We calculated the band gaps of 10 crystals that contain magnesium. The method was r2SCAN+D4, and the program was VASP 6.6.1. The results are in the table. We did not relax the structures here. That had been done earlier with PBE. No calculation was needed for the mean atomic mass. The formula fixed it.

| crystal | mean atomic mass (u) | band gap (eV) |
|---|---|---|
| BaMg2N2 (P2/m) | 43 | 0.000 |
| Mg2Cu5 (I4/mmm) | 52 | 0.000 |
| Mg2Zn2Te2SeS (P4mm) | 68 | 0.000 |
| MgZn3O4 (Amm2) | 36 | 1.691 |
| Mg5Te2SeS2 (I-4m2) | 52 | 2.411 |
| Mg3ZnO4 (P3m1) | 25 | 2.597 |
| Mg2As2O7 (C2/m) | 28 | 3.695 |
| MgO (zinc blende) | 20 | 4.154 |
| CaMgO2 (Fd-3m) | 24 | 4.578 |
| LiMgAlF6 (P-31c) | 19 | 8.534 |

Mean atomic mass and band gap tended to move in opposite directions. A higher mean atomic mass usually came with a smaller band gap. An exception appeared with Mg5Te2SeS2. Its mean atomic mass of 52 u exceeded the 43 u of BaMg2N2. Its band gap of 2.411 eV was nonetheless larger than that of BaMg2N2, which was 0.000 eV. The results did not tell us which crystals can be made. Some of them exist only on paper.